Mean nearest-neighbour distance, Debye temperature and bulk modulus of crystals that contain gold

Here we list mean nearest-neighbour distance, Debye temperature and bulk modulus for 7 crystals that contain gold. The calculations used r2SCAN+rVV10 and were run in the unnamed plane-wave code.

| crystal | structure | mean nearest-neighbour distance (Å) | elastic Debye temperature (K) | bulk modulus (GPa) |
|---|---|---|---|---|
| Lu3ScAu4Sn4 | P-43m | 2.82 | 250.6 | 100.59 |
| LuSc3Au4Sn4 | P-43m | 2.79 | 272.8 | 103.07 |
| CsAuO | I4/mmm | 2.35 | 139.0 | 29.60 |
| Cs4Ag3AuO4 | Fmm2 | 2.34 | 147.4 | 27.34 |
| Cs4AgAu3O4 | Fmm2 | 2.33 | 141.6 | 28.86 |
| Cs2AgAuO2 | Fmmm | 2.33 | 143.8 | 28.14 |
| AgAu3O2 | R-3m | 2.06 | 98.7 | 86.22 |

As a rule of thumb, a higher Debye temperature comes with a larger mean nearest-neighbour distance in this table. Some crystals do not follow it. Compare Cs2AgAuO2 and CsAuO. Cs2AgAuO2 has the higher Debye temperature, 143.8 K against 139.0 K. But its mean nearest-neighbour distance is smaller, 2.33 Å against 2.35 Å.

Not all of these crystals may be possible to make. Calculations of this kind do not show this. Some exist only on paper.